Calculations with G0W0@LDA in ABINIT provide the minimum direct gaps of the 10 crystals of space group P6_3/mmc shown in the table below. These calculations start from structures that had already been relaxed with PBEsol. It should be kept in mind that the mean atomic mass is determined by the formula, not by the calculations.

```
crystal  minimum direct gap (eV)  mean atomic mass (u)
ScN                         2.31                  29.5
AlN                         4.98                  20.5
C                           6.73                  12.0
K2S                         4.00                  36.8
Cs2S                        3.94                  99.3
CsBr                        6.61                 106.4
Na2S                        3.23                  26.0
CsF                         7.69                  76.0
Rb2S                        3.74                  67.7
Si                          1.60                  28.1
```

At the extremes of the table are CsF, whose minimum direct gap of 7.69 eV is the largest minimum direct gap listed, and Si, whose minimum direct gap of 1.60 eV is the smallest minimum direct gap. No clear relation between the mean atomic mass and the minimum direct gap is evident in this table. A mean minimum direct gap of 6.08 eV is found for the 3 crystals that contain caesium, as against 3.80 eV for the rest of the table.